**Results for crystals of space group R-3m that contain sulfur: mean nearest-neighbour distance, band gap and density**

The table lists the mean nearest-neighbour distance, band gap and density of 10 crystals of space group R-3m that contain sulfur, which we calculate with LDA in CP2K 2026.2.

```
crystal	mean nearest-neighbour distance (Å)	band gap (eV)	density (g/cm³)
RbScS2	2.723	1.44	3.6
Sb2S3	2.700	0.00	5.0
Cd5TeS4	2.717	0.00	6.5
FeS	2.359	0.00	5.7
NaScS2	2.613	1.49	2.9
GaCuS2	2.187	0.39	4.4
RbLaS2	2.981	2.22	4.1
Bi2Se2S	2.859	0.00	7.7
RbYS2	2.842	1.97	3.9
Ni3Sn2S2	2.295	0.00	7.4
```

- In most cases, a larger band gap goes with a lower density.
- RbLaS2 and RbScS2 go against this tendency. The band gap of RbLaS2 is larger (2.22 eV against 1.44 eV), yet its density is higher (4.1 g/cm³ against 3.6 g/cm³).
- The mean band gap comes to 1.88 eV for the 3 crystals that contain rubidium and to 0.27 eV for the others.